Listed below are the maximum atomic spin moment and density of states near the Fermi level of 12 crystals of four elements, as calculated with AM05 in SIESTA. The crystal structures had been relaxed with r2SCAN before these calculations. The column with the mean atomic mass needs no calculation, since the formula alone determines it.

| crystal | structure | max. spin moment of an atom (μB) | DOS within 0.2 eV of the Fermi level (states/eV per atom) | mean atomic mass (u) |
|---|---|---|---|---|
| LaTiAl2O6 | P4/mmm | 1.039 | 0.28 | 34 |
| LaAl2FeO6 | P4/mmm | 3.914 | 0.12 | 34 |
| Nb2CrCN2 | P-3m1 | 2.534 | 0.32 | 46 |
| CrAl2FeCo4 | R-3m | 2.745 | 0.64 | 50 |
| Sr2HfFeO6 | Fm-3m | 1.695 | 0.37 | 51 |
| Sr2MnWO6 | Fm-3m | 4.229 | 0.23 | 51 |
| AlRuBi2O6 | R-3m | 0.750 | 0.34 | 64 |
| FeRuBi2O6 | R-3m | 3.719 | 0.36 | 67 |
| InNi3Cu3Sn | Pmm2 | 0.000 | 0.80 | 75 |
| TaRuPb2O6 | P4/mmm | 0.532 | 0.37 | 79 |
| CoNi2Pt3Si3 | I-4m2 | 0.221 | 0.76 | 94 |
| InNi3Au3Sn | Pmm2 | 0.335 | 0.86 | 125 |

On the whole, a higher mean atomic mass tends to come with a higher density of states near the Fermi level. An exception: AlRuBi2O6 has a mean atomic mass of 64 u and CrAl2FeCo4 one of 50 u, so the mean atomic mass of AlRuBi2O6 is higher. Even so, the density of states near the Fermi level of AlRuBi2O6 (0.34 states/eV per atom) is lower than that of CrAl2FeCo4 (0.64 states/eV per atom).